This table holds distance to the site's neighbours and change in volume per atom of 13 point defects in crystals that contain gallium, each computed with PET-OMat-S using UPET 0.3.1.

```json
[
  {"crystal": "Al2GaSb3", "crystal structure": "P3m1", "defect": "12.5% Zn", "mean distance to neighbours (Å)": 2.65, "change in volume (%)": -0.38},
  {"crystal": "Ga3Sb2P", "crystal structure": "P3m1", "defect": "8.33% Ge", "mean distance to neighbours (Å)": 2.60, "change in volume (%)": 0.68},
  {"crystal": "Ga3SbAs2", "crystal structure": "Imm2", "defect": "6.67% Fe", "mean distance to neighbours (Å)": 2.48, "change in volume (%)": -0.83},
  {"crystal": "AlGa4InAs6", "crystal structure": "Cm", "defect": "Sn-doped, cell of 36 atoms", "mean distance to neighbours (Å)": 2.63, "change in volume (%)": 1.54},
  {"crystal": "GaB4P5", "crystal structure": "Cm", "defect": "Zn-doped, cell of 30 atoms", "mean distance to neighbours (Å)": 2.25, "change in volume (%)": 3.89},
  {"crystal": "Cr3Ga", "crystal structure": "Pm-3n", "defect": "Si-doped, cell of 32 atoms", "mean distance to neighbours (Å)": 2.52, "change in volume (%)": -0.65},
  {"crystal": "AlGa5As5P", "crystal structure": "Pm", "defect": "Ge-doped, cell of 24 atoms", "mean distance to neighbours (Å)": 2.51, "change in volume (%)": 0.65},
  {"crystal": "Al4GaInN6", "crystal structure": "Cm", "defect": "5.56% S", "mean distance to neighbours (Å)": 2.30, "change in volume (%)": 3.14},
  {"crystal": "Al2GaN3", "crystal structure": "Cm", "defect": "P-doped, cell of 36 atoms", "mean distance to neighbours (Å)": 2.22, "change in volume (%)": 4.10},
  {"crystal": "GaAlSb2", "crystal structure": "R3m", "defect": "Sn-doped, cell of 28 atoms", "mean distance to neighbours (Å)": 2.86, "change in volume (%)": 1.93},
  {"crystal": "GaBSb2", "crystal structure": "R3m", "defect": "Si-doped, cell of 28 atoms", "mean distance to neighbours (Å)": 2.24, "change in volume (%)": -2.95},
  {"crystal": "Ga2InN3", "crystal structure": "Cm", "defect": "Cd-doped, cell of 24 atoms", "mean distance to neighbours (Å)": 2.22, "change in volume (%)": 0.27},
  {"crystal": "Ga2TeSO", "crystal structure": "Imm2", "defect": "As-doped, cell of 30 atoms", "mean distance to neighbours (Å)": 2.44, "change in volume (%)": -0.96}
]
```

Of all entries, P-doped Al2GaN3 has the largest change in volume per atom at 4.10 %, while Si-doped GaBSb2 has the smallest at -2.95 %. Knowing the change in volume per atom of a crystal here says little about its distance to the site's neighbours. Crystals that contain nitrogen, 3 in all, show a mean change in volume per atom of 2.50 %. For the others the mean is 0.29 %.